# Films that contain silicon: ionisation energy, electron affinity and minimum direct gap

Calculations with HSEsol in the unnamed code gave the ionisation energy, electron affinity and minimum direct gap of the 8 films that contain silicon listed here. The geometries used here came from an earlier relaxation with PBE.

\begin{tabular}{lrrrrr}
\hline
crystal & crystal structure & film & ionisation energy (eV) & electron affinity (eV) & minimum direct gap (eV) \\
\hline
Si3Ge4Sn2C(010) & Cm & 3.9 Å & 5.280 & 4.262 & 1.217 \\
Si2GeSn(11-20) & P3m1 & 10.3 Å, H-capped & 4.910 & 3.315 & 1.936 \\
Si3Sn(11-20) & R3m & 6.1 Å, H-capped & 5.225 & 3.196 & 2.028 \\
Si2SO3(100) & – & 8 Å, S at the surface & 4.997 & 3.400 & 2.504 \\
SnSiO4(010) & – & 10 Å, O at the surface & 8.193 & 5.509 & 2.788 \\
SiC(10-10) & P6\_3mc & 10.7 Å, H-capped & 5.567 & 2.099 & 3.469 \\
TiSiO4(100) & Cmmm & 6.3 Å & 9.075 & 4.255 & 5.096 \\
SiO2(100) & – & 8 Å, O at the surface & 10.008 & 3.564 & 6.444 \\
\hline
\end{tabular}

Of the crystals listed, SiO2(100) had the largest minimum direct gap, 6.444 eV, and Si3Ge4Sn2C(010) had the smallest minimum direct gap, 1.217 eV. Crystals with a larger minimum direct gap tended to have a higher ionisation energy as well.

Compared with Si3Ge4Sn2C(010), Si2SO3(100) had a larger minimum direct gap, 2.504 eV against 1.217 eV, but a lower ionisation energy, 4.997 eV against 5.280 eV, contrary to the tendency. Divided into the 4 crystals that contain tin and the remaining ones, the table gave mean values of minimum direct gap of 1.992 eV and 4.378 eV.